Here are 10 crystals of space group C2/m with their effective electron mass and minimum direct gap, calculated with PBE using CP2K 2026.2. All structures had been relaxed beforehand with PBEsol. As for the mean atomic mass, that is taken from the formula rather than calculated.

| crystal | mean atomic mass (u) | electron mass (mₑ) | minimum direct gap (eV) |
|---|---|---|---|
| BiS2 | 91.0 | 0.353 | 1.225 |
| Mg5CdO6 | 27.5 | 0.326 | 2.958 |
| ScAlCu2O4 | 32.9 | 0.685 | 1.968 |
| Sc4InN5 | 36.5 | 0.415 | 1.349 |
| MgZn6O7 | 37.8 | 0.208 | 1.240 |
| Mn3CrAgO8 | 34.8 | 2.245 | 0.469 |
| MgGeO3 | 29.0 | 0.307 | 2.483 |
| ScAlO3 | 24.0 | 1.346 | 4.397 |
| Zr2TiGeO8 | 35.9 | 0.709 | 1.452 |
| Mg3ZnO4 | 25.3 | 0.308 | 3.584 |

The largest minimum direct gap belongs to ScAlO3 (4.397 eV), while Mn3CrAgO8 has the smallest (0.469 eV). There is a tendency for a higher mean atomic mass to come with a smaller minimum direct gap. Against this, Sc4InN5 has a higher mean atomic mass than Mn3CrAgO8 (36.5 u against 34.8 u), while its minimum direct gap is larger: 1.349 eV against 0.469 eV.